Computed mean nearest-neighbour distance and surface energy for films that contain tellurium

For 7 films that contain tellurium, the mean nearest-neighbour distance and surface energy were calculated with bond-order in LAMMPS. The results are given in the following table.

| crystal | crystal structure | film | mean nearest-neighbour distance (Å) | surface energy (J/m²) |
|---|---|---|---|---|
| ZnTe(110) | zinc blende | 17.2 Å | 2.61 | 0.741 |
| ZnCdTe2(110) | I-42d | 11.1 Å | 2.66 | 0.649 |
| Cd2TeSe(100) | Pmn2_1 | 8.9 Å | 2.65 | 0.643 |
| Cd3Te2Se(010) | Imm2 | 13.5 Å | 2.68 | 0.594 |
| ZnCd2Te3(010) | Imm2 | 6.7 Å | 2.68 | 0.592 |
| ZnCd4Te5(11-20) | R3m | 9.1 Å | 2.74 | 0.584 |
| CdTe(110) | zinc blende | 6.9 Å | 2.80 | 0.572 |

The surface energy tends to decrease as the mean nearest-neighbour distance increases. Crystals whose mean nearest-neighbour distance is larger mostly show a lower surface energy. The tendency is not followed by ZnCdTe2(110) and Cd2TeSe(100). Here ZnCdTe2(110) has the larger mean nearest-neighbour distance, 2.66 Å compared with 2.65 Å, while its surface energy of 0.649 J/m² is higher than the value of 0.643 J/m² for Cd2TeSe(100). At 0.741 J/m², the surface energy of ZnTe(110) is the highest in this set. That of CdTe(110), at 0.572 J/m², is the lowest.